The table below lists the gap between filled and empty levels and maximum atomic spin moment of 17 nitrogen-doped crystals, calculated with PBE in CP2K.

| crystal | crystal structure | defect | gap between filled and empty levels (eV) | max. spin moment of an atom (μB) |
|---|---|---|---|---|
| GeO2 | P4_2/mnm | N-doped, cell of 24 atoms | 0.9 | 1.0 |
| Al2Ga2GeO8 | C2/m | N-doped, cell of 26 atoms | 1.3 | 1.0 |
| LuScSi2O7 | C2 | N-doped, cell of 33 atoms | 1.2 | 0.9 |
| YInO3 | R32 | N-doped, cell of 30 atoms | 0.7 | 0.9 |
| CsAlO2 | Fd-3m | N-doped, cell of 32 atoms | 0.0 | 0.9 |
| Si3GeO8 | P2/m | N-doped, cell of 48 atoms | 1.1 | 0.9 |
| Al2S3 | Cc | N-doped, cell of 30 atoms | 0.5 | 0.9 |
| ZrTiPb2O6 | Pmm2 | N-doped, cell of 30 atoms | 0.4 | 0.8 |
| LiMgVO4 | Cmcm | N-doped, cell of 28 atoms | 0.5 | 0.8 |
| ZrTi3O8 | C222 | N-doped, cell of 36 atoms | 1.0 | 0.8 |
| NaNbO3 | R3c | N-doped, cell of 30 atoms | 0.0 | 0.8 |
| MgZnW2O8 | P2 | N-doped, cell of 24 atoms | 0.6 | 0.8 |
| Nb2O5 | Pbam | N-doped, cell of 28 atoms | 0.7 | 0.8 |
| ZrCd2O4 | spinel | N-doped, cell of 28 atoms | 0.0 | 0.7 |
| Mg3Zn2O5 | R-3m | N-doped, cell of 40 atoms | 0.0 | 0.6 |
| TeO2 | P4_32_12 | N-doped, cell of 24 atoms | 0.2 | 0.6 |
| MgZnO2 | R-3m | N-doped, cell of 28 atoms | 0.0 | 0.6 |

In most cases, a crystal with a larger maximum atomic spin moment also has a larger gap between filled and empty levels. N-doped CsAlO2 and N-doped LiMgVO4 run against this tendency. N-doped CsAlO2 has the larger maximum atomic spin moment of the two (0.9 μB against 0.8 μB), yet its gap between filled and empty levels is smaller (0.0 eV against 0.5 eV). Of the crystals in the table, 3 contain germanium. Their mean gap between filled and empty levels is 1.1 eV, while that of the other crystals is 0.4 eV.